# Crystals that contain oxygen: formation energy and band gap

Calculated values of formation energy and band gap for 10 crystals that contain oxygen follow. Method: PBEsol, program: GPAW 26.7.0. The mean atomic mass is not a calculated result. It follows from the formula.

| crystal | structure | formation energy (eV/atom) | band gap (eV) | mean atomic mass (u) |
|---|---|---|---|---|
| CsAgO | I4/mmm | −0.786 | 1.4 | 86 |
| MgZnCd4O6 | Cm | −1.360 | 0.3 | 53 |
| Hf3Ge3N4O6 | Amm2 | −1.729 | 1.0 | 57 |
| BaRuO3 | P6_3/mmc | −1.885 | 0.0 | 57 |
| Hf2Cd3SnO9 | P3m1 | −1.939 | 0.2 | 64 |
| YNiO3 | R-3c | −2.243 | 0.0 | 39 |
| ScTiBi2O6 | R3 | −2.246 | 0.0 | 61 |
| CaCoSi2O6 | C2/c | −2.453 | 0.0 | 25 |
| Ti2NbWO8 | P2/m | −2.676 | 0.0 | 42 |
| NaLaTiTaO6 | F-43m | −2.975 | 0.0 | 49 |

CsAgO has the highest formation energy in the table, −0.786 eV/atom, and NaLaTiTaO6 the lowest, −2.975 eV/atom. Crystals with a higher formation energy mostly have a larger band gap as well. The trend breaks for MgZnCd4O6 and Hf3Ge3N4O6. Although the formation energy of MgZnCd4O6 is higher, at −1.360 eV/atom against −1.729 eV/atom, its band gap of 0.3 eV is smaller than the 1.0 eV of Hf3Ge3N4O6. 3 entries contain titanium. Their formation energy averages −2.632 eV/atom, compared with −1.771 eV/atom for the others. PBEsol usually gives band gaps that are smaller than measured.